## Crystals of two elements: density and density of states near the Fermi level

The table lists the density and density of states near the Fermi level of 8 crystals of two elements, calculated with WC in GPAW.

```
crystal           density (g/cm³)  DOS within 0.2 eV of the Fermi level (states/eV per atom)
Pt7Sn (Fm-3m)              19.638                                                       1.12
TaAl5 (R32)                 5.435                                                       0.21
GeSn (P3m1)                 5.557                                                       0.12
In3Pt2 (P-3m1)             12.284                                                       0.24
IrRu3 (P6_3/mmc)           15.165                                                       0.86
WSe3 (ReO3 type)            5.947                                                       0.70
LiAs (P4/mmm)               4.250                                                       0.25
WSe2 (P4_2/mnm)             9.001                                                       0.63
```

The density ranges from 4.250 g/cm³ for LiAs to 19.638 g/cm³ for Pt7Sn. In most cases, a crystal with a higher density also shows a higher density of states near the Fermi level. The tendency does not hold for GeSn and LiAs. Although GeSn has a higher density (5.557 g/cm³ against 4.250 g/cm³), its density of states near the Fermi level is lower than that of LiAs (0.12 states/eV per atom against 0.25 states/eV per atom).